Calculated band gap, ionisation energy and electron affinity for films with (11-20) faces

We calculated the band gap, ionisation energy and electron affinity of 6 films with (11-20) faces with PBE, using SIESTA. The results are summarized in the table. Before these calculations, all structures were relaxed with PBEsol.

```
crystal	crystal structure	film	band gap (eV)	ionisation energy (eV)	electron affinity (eV)
GaInS3(11-20)	R3c	6.4 Å	1.152	6.05	4.896
In2AsP(11-20)	P3m1	4.2 Å	1.940	5.35	3.414
CuAgI2(11-20)	P3m1	8.6 Å	1.966	5.01	3.045
Si2GeSn(11-20)	R3m	6.1 Å, H-capped	1.485	4.68	3.199
TiSiC2(11-20)	R3m	9.5 Å	0.761	3.93	3.171
YAlInN3(11-20)	P3m1	9.7 Å	0.534	3.52	2.987
```

- At 6.05 eV, the ionisation energy of GaInS3(11-20) is the highest in the set. At the other end is YAlInN3(11-20), with 3.52 eV.
- In most cases, a crystal whose electron affinity is larger also has a higher ionisation energy.
- The trend does not hold for Si2GeSn(11-20) and CuAgI2(11-20). Although Si2GeSn(11-20) has a larger electron affinity (3.199 eV versus 3.045 eV), its ionisation energy is lower, at 4.68 eV compared with 5.01 eV.
- The electron affinity of CuAgI2(11-20), 3.045 eV, is close to the 2.987 eV of YAlInN3(11-20). Their values of the ionisation energy are well apart, 5.01 eV and 3.52 eV.